We ran PBEsol calculations in VASP for 9 crystals that contain oxygen and report their band gap and formation energy in the following table. The mean atomic mass is listed for reference and follows from the formula, not from any calculation.

| crystal | band gap (eV) | formation energy (eV/atom) | mean atomic mass (u) |
|---|---|---|---|
| ScPb2BiO6 (Fm-3m) | 1.9 | -1.663 | 76.43 |
| Hf3SnO8 (P-43m) | 3.9 | -3.153 | 65.18 |
| Ba3Y2O6 (I4/mmm) | 2.5 | -3.053 | 62.35 |
| ScFeBi2O6 (R3) | 0.8 | -1.847 | 61.48 |
| CrW3O12 (P4/mmm) | 0.0 | -1.934 | 49.72 |
| La4SeSO12 (C2) | 3.7 | -2.654 | 47.70 |
| NiCu2O4 (I4_1/a) | 0.0 | -0.625 | 35.68 |
| Na2LiSbO4 (P-6m2) | 0.0 | -1.362 | 29.83 |
| MgGeO3 (R-3c) | 2.5 | -2.061 | 28.99 |

As a rule, the formation energy tends to be lower where the band gap is larger. An example that does not fit is ScPb2BiO6, whose band gap (1.9 eV) is larger than that of CrW3O12 (0.0 eV), although its formation energy (-1.663 eV/atom) is higher than that of CrW3O12 (-1.934 eV/atom).